Shear modulus and formation energy for a set of crystals of space group Pmn2_1 that contain tin

We calculated the shear modulus and formation energy for 8 crystals of space group Pmn2_1 that contain tin using MACE-MPA-0 in MACE, and the results are gathered in the table. The mean atomic mass in the table is taken from the formula, not from the calculations.

| crystal | shear modulus (GPa) | mean atomic mass (u) | formation energy (eV/atom) |
|---|---|---|---|
| Sc2SnPbO6 | 61.50 | 51.2 | -2.53 |
| NiCu2Sn | 44.02 | 76.1 | -0.06 |
| NiCuPdSn | 41.81 | 86.8 | -0.23 |
| ZrSiSnC | 38.88 | 62.5 | -0.01 |
| GeSn2C | 32.23 | 80.5 | 0.49 |
| NiCuAuSn | 28.02 | 109.5 | -0.06 |
| NiCuAgSn | 24.50 | 87.2 | 0.01 |
| CuAg2Sn | 17.67 | 99.5 | 0.04 |

At 61.50 GPa, Sc2SnPbO6 tops the table in shear modulus, while CuAg2Sn sits at the bottom with 17.67 GPa. By and large, the mean atomic mass and the shear modulus move in opposite directions here: where the mean atomic mass is higher, the shear modulus is usually lower. Compare NiCu2Sn with ZrSiSnC. The mean atomic mass is 76.1 u for NiCu2Sn and 62.5 u for ZrSiSnC, so NiCu2Sn has the higher mean atomic mass. Even so, its shear modulus is higher: 44.02 GPa against 38.88 GPa. A mean shear modulus of 31.20 GPa is found for the 5 crystals that contain copper, against 44.20 GPa for the remaining ones.